The energy above the bulk and mean nearest-neighbour distance of 16 sheets that contain sulfur were computed with PBE+D3(BJ) in VASP. The table collects the results.

| crystal | form | energy above the bulk (J/m²) | mean nearest-neighbour distance (Å) |
|---|---|---|---|
| Pt2TeSeS2 | 2 layers | 0.77 | 2.49 |
| TaTeS | 3 layers | 0.66 | 2.58 |
| CoSO | 3 layers | 0.63 | 2.03 |
| ReMo2S6 | 2 layers | 0.60 | 2.39 |
| AuSbS2 | single layer | 0.60 | 2.50 |
| Sb2Te2S | 3 layers | 0.59 | 2.90 |
| W3MoSe2S6 | single layer | 0.56 | 2.43 |
| W3MoTeS7 | single layer | 0.54 | 2.43 |
| Hf3TiS8 | 2 layers | 0.45 | 2.48 |
| NbAsS4 | single layer | 0.43 | 2.39 |
| GaTlS2 | 4 layers | 0.42 | 2.48 |
| Ti2Sn2SeS7 | 2 layers | 0.42 | 2.47 |
| GaBiCS | 3 layers | 0.42 | 2.14 |
| TaInSe2S2 | 2 layers | 0.40 | 2.52 |
| Sn4Se5S3 | single layer | 0.35 | 2.65 |
| GaS | 3 layers | 0.31 | 2.34 |

The mean nearest-neighbour distance is largest for Sb2Te2S and smallest for CoSO. We find no clear link between the mean nearest-neighbour distance and the energy above the bulk here. AuSbS2 and TaInSe2S2 are close in mean nearest-neighbour distance (2.50 Å, 2.52 Å) but not in energy above the bulk (0.60 J/m², 0.40 J/m²).